For 8 crystals of space group R3m, the table gives band gap and formation energy as calculated with PBE+D3(BJ) in SIESTA 5.4.2.

<table>
<tr><th>crystal</th><th>band gap (eV)</th><th>formation energy (eV/atom)</th></tr>
<tr><td>Ga2AsP</td><td>0.96</td><td>−0.35</td></tr>
<tr><td>RbNaCl2O8</td><td>4.53</td><td>−0.53</td></tr>
<tr><td>CdHgTeSe</td><td>0.00</td><td>−0.27</td></tr>
<tr><td>Mg4CdTe5</td><td>1.85</td><td>−0.70</td></tr>
<tr><td>Mg4CdSe5</td><td>1.82</td><td>−1.11</td></tr>
<tr><td>Sb2Te2Se</td><td>0.18</td><td>−0.17</td></tr>
<tr><td>Mg4CdS5</td><td>2.44</td><td>−1.35</td></tr>
<tr><td>AlInBiAs</td><td>0.00</td><td>−0.06</td></tr>
</table>

A tendency is clear: where the formation energy is higher, the band gap is mostly smaller. Compare RbNaCl2O8 with Mg4CdSe5: RbNaCl2O8 has the higher formation energy, −0.53 eV/atom against −1.11 eV/atom, and still its band gap (4.53 eV) is larger than that of Mg4CdSe5 (1.82 eV). Down the group, the band gap shows no steady trend: Mg4CdS5 2.44 eV, Mg4CdSe5 1.82 eV, Mg4CdTe5 1.85 eV.